# Calculated substitution energy and maximum atomic spin moment of point defects in crystals that contain aluminium

The table lists the substitution energy and maximum atomic spin moment of 10 point defects in crystals that contain aluminium. All values were calculated with PBEsol in VASP.

| crystal | crystal structure | defect | substitution energy (eV) | max. spin moment of an atom (μB) |
|---|---|---|---|---|
| AlCo | R-3m | Ru-doped, cell of 32 atoms | −0.077 | 0.6 |
| TiNbAl3Co3 | R-3m | Mn-doped, cell of 32 atoms | 0.339 | 2.2 |
| MnAl2Ni3 | P4/mmm | Fe-doped, cell of 24 atoms | 0.616 | 3.4 |
| ScAl | R-3m | Fe-doped, +4.5% biaxial strain in the (111) plane, cell of 32 atoms | 0.771 | 1.8 |
| MnAl2Te4 | I-42m | Cr-doped, cell of 28 atoms | 0.779 | 4.1 |
| ScAl2GaN4 | Pm | C-doped, +3% biaxial strain in the (010) plane, cell of 32 atoms | 4.236 | 0.3 |
| AlGaO3 | R3c | Cd-doped, cell of 40 atoms | 4.460 | 0.1 |
| ScAlN2 | P3m1 | C-doped, cell of 36 atoms | 5.114 | 0.3 |
| ScAlO3 | R32 | Pb-doped, cell of 40 atoms | 6.576 | 0.2 |
| InAlN2 | I-42d | Hg-doped, cell of 40 atoms | 6.726 | 0.1 |

- The substitution energy is highest for Hg-doped InAlN2 and lowest for Ru-doped AlCo. The two values are 6.726 eV and −0.077 eV.
- A larger maximum atomic spin moment usually goes with a lower substitution energy in this table.
- Cr-doped MnAl2Te4 goes against this. Its maximum atomic spin moment is larger than that of Ru-doped AlCo (4.1 μB against 0.6 μB). Yet its substitution energy is higher (0.779 eV against −0.077 eV).
- Split the table by whether the crystals contain nitrogen. The 3 that do have a mean substitution energy of 5.359 eV. The others have 1.923 eV.

All defects are taken as neutral. Defect energies refer to exchange of atoms with the pure elements.